Table of maximum atomic orbital moment, net spin moment per atom and density of states near the Fermi level for crystals of space group R-3m

All values in the table come from PBEsol+SOC calculations in VASP, and they cover the maximum atomic orbital moment, net spin moment per atom and density of states near the Fermi level of 10 crystals of space group R-3m. These calculations start from structures that had already been relaxed with r2SCAN.

```
crystal,max. orbital moment of an atom (μB),net moment per atom (μB),DOS within 0.2 eV of the Fermi level (states/eV per atom)
CoNiSe2,0.15,0.145,0.9
CoNiS2,0.12,0.171,0.8
BaCoF6,0.23,0.125,0.8
CaCoF6,0.20,0.125,0.7
AlFeAu2O4,0.06,0.409,0.6
MnPdO2,0.02,0.773,0.6
NiAgO2,0.05,0.200,0.6
NiAuO2,0.06,0.223,0.6
LiNiO2,0.06,0.250,0.5
NiCuO2,0.06,0.242,0.5
```

Broadly speaking, a crystal with a larger maximum atomic orbital moment has a smaller net spin moment per atom, but the pattern is not strict. Against this, AlFeAu2O4 has a larger maximum atomic orbital moment than NiAgO2 (0.06 μB against 0.05 μB), while its net spin moment per atom is larger: 0.409 μB against 0.200 μB.